**Calculated values of band gap and volume per atom across crystals that contain caesium**

For 12 crystals that contain caesium, we calculated the band gap and volume per atom with PBEsol, using GPAW 26.7.0, and the results are collected in the table below.

\begin{tabular}{lrrr}
\hline
crystal & structure & band gap (eV) & volume per atom (Å³) \\
\hline
CsPbI3 & Amm2 & 1.28 & 47.1 \\
Cs3As & P6\_3/mmc & 0.00 & 44.9 \\
Cs2PdI6 & Fm-3m & 0.00 & 38.9 \\
CsScCl4 & P4\_2/nmc & 4.54 & 37.0 \\
Cs4Si3Se3 & Fmm2 & 0.00 & 36.5 \\
Cs3AgGe4 & Pmmn & 0.90 & 35.4 \\
Cs2GeSnBr3Cl3 & Pmmm & 0.00 & 33.0 \\
Cs4NaTa2AgS8 & F222 & 2.41 & 32.8 \\
Cs2SbCl6 & I4\_1/amd & 0.00 & 30.5 \\
CsLaCdN2 & Cmc2\_1 & 0.73 & 20.8 \\
Cs2PdF6 & Fm-3m & 2.25 & 19.9 \\
Cs2PdF4 & I4/mmm & 0.00 & 19.8 \\
\hline
\end{tabular}

Among these crystals, CsPbI3 has the largest volume per atom at 47.1 Å³, while Cs2PdF4 has the smallest at 19.8 Å³. The volume per atom does not follow the band gap in any evident way across this set. Calculations with PBEsol generally underestimate band gaps compared with measured ones. Whether all of these crystals can be made is not something these calculations reveal, and some of them have so far existed only on paper.